Calculated density and elastic constant C12 for crystals of two elements

We start from 12 crystals of two elements. For each of them the table gives the density and elastic constant C12, calculated at the PW91 level with SIESTA 5.4.2.

<table>
<tr><th>crystal</th><th>structure</th><th>density (g/cm³)</th><th>C12 (GPa)</th></tr>
<tr><td>TaIr3</td><td>Cu3Au type</td><td>20.8</td><td>227.71</td></tr>
<tr><td>Cu3Pt</td><td>Cu3Au type</td><td>12.4</td><td>142.36</td></tr>
<tr><td>LiHg</td><td>CsCl type</td><td>9.9</td><td>29.66</td></tr>
<tr><td>Ti3Au</td><td>Cu3Au type</td><td>8.4</td><td>118.65</td></tr>
<tr><td>SnO</td><td>rock salt</td><td>6.6</td><td>68.75</td></tr>
<tr><td>YGa2</td><td>P6/mmm</td><td>6.0</td><td>55.42</td></tr>
<tr><td>LaP</td><td>rock salt</td><td>5.1</td><td>26.43</td></tr>
<tr><td>InP</td><td>wurtzite</td><td>4.5</td><td>42.93</td></tr>
<tr><td>SrI2</td><td>fluorite</td><td>4.3</td><td>10.86</td></tr>
<tr><td>SrCl2</td><td>fluorite</td><td>3.0</td><td>20.21</td></tr>
<tr><td>Li3P</td><td>Fm-3m</td><td>1.6</td><td>33.18</td></tr>
<tr><td>LiMg</td><td>CsCl type</td><td>1.3</td><td>22.70</td></tr>
</table>

Of the crystals in the table, TaIr3 has the highest density, 20.8 g/cm³, and LiMg has the lowest, 1.3 g/cm³. Compare the density with the elastic constant C12: where one is higher, the other is usually higher too. LiHg and YGa2 go against this. The density is higher for LiHg (9.9 g/cm³) than for YGa2 (6.0 g/cm³), whereas the elastic constant C12 of LiHg, 29.66 GPa, is lower than that of YGa2, 55.42 GPa.